Calculated values of minimum direct gaps follow for 10 crystals that contain gallium. Method: PBE0@PBE. Program: GPAW. The structures used here were relaxed in advance at the LDA level. Mean atomic mass is taken from the formula rather than calculated.

| crystal | structure | mean atomic mass (u) | minimum direct gap (eV) |
|---|---|---|---|
| GaAlSb2 | Cm | 85.1 | 1.54 |
| AlGaSbAs | R3m | 73.3 | 1.83 |
| GaInP2 | P3m1 | 61.6 | 2.17 |
| Ga2CdTe4 | I-4 | 108.9 | 2.62 |
| ZnGa2SiO6 | I4/m | 32.9 | 2.99 |
| YAlGa2N4 | Pm | 38.9 | 4.08 |
| Al2GaInO6 | P-3m1 | 33.5 | 5.43 |
| Al5GaN6 | P31m | 24.1 | 5.97 |
| Lu2AlGaO6 | P-6m2 | 54.3 | 6.01 |
| MgGa2O4 | spinel | 32.5 | 6.02 |

As a rule, though with exceptions, a crystal with a larger minimum direct gap here has a lower mean atomic mass. Lu2AlGaO6 goes against this. Its minimum direct gap is larger than that of ZnGa2SiO6 (6.01 eV against 2.99 eV), yet its mean atomic mass is higher (54.3 u against 32.9 u). Mean minimum direct gap: 5.11 eV for the 4 crystals that contain oxygen, 3.04 eV for the rest.